## Overview of maximum gap near the Fermi level and maximum atomic spin moment in point defects in crystals that contain tin

The table lists the maximum gap near the Fermi level and maximum atomic spin moment of 13 point defects in crystals that contain tin, calculated with r2SCAN in VASP. The crystal structures were relaxed with PBE before these calculations.

| crystal | crystal structure | defect | max. gap near the Fermi level (eV) | max. spin moment of an atom (μB) |
|---|---|---|---|---|
| SnSe2 | – | 14.3% Bi, sheet | 0.9 | 0.086 |
| Ge2SnN4 | Cc | Al-doped, cell of 28 atoms | 1.1 | 0.113 |
| Ba2TiSnO6 | Fm-3m | Ba vacancy, cell of 29 atoms | 2.9 | 0.137 |
| Ba2SnPbO6 | C2/m | Ba vacancy, cell of 29 atoms | 1.3 | 0.168 |
| Sr2TiSnO6 | C2/m | Sr vacancy, cell of 29 atoms | 3.3 | 0.177 |
| HfGe2SnO8 | I-4 | Sb-doped, cell of 48 atoms | 2.1 | 0.246 |
| MgCdSn2O6 | R3 | Cd vacancy, cell of 39 atoms | 2.1 | 0.350 |
| CdMoSnO6 | P312 | H interstitial, cell of 28 atoms | 2.0 | 0.374 |
| Zn2SnO4 | spinel | 12.5% N | 0.4 | 0.449 |
| SnSiO4 | I4_1/amd | Sn vacancy, cell of 35 atoms | 1.1 | 0.462 |
| Sr3Ti2SnO9 | P4/mmm | N-doped, cell of 30 atoms | 1.5 | 0.507 |
| SiSn3O8 | C2/m | Sn vacancy (site 2 of 2), cell of 35 atoms | 1.7 | 0.555 |
| GeSn3O8 | Cmmm | Sn vacancy (site 1 of 2), cell of 23 atoms | 0.6 | 0.607 |

The maximum atomic spin moment ranges from 0.086 μB for SnSe2 with 14.3% Bi to 0.607 μB for the Sn vacancy in GeSn3O8. The data give no clear connection between maximum gap near the Fermi level and maximum atomic spin moment.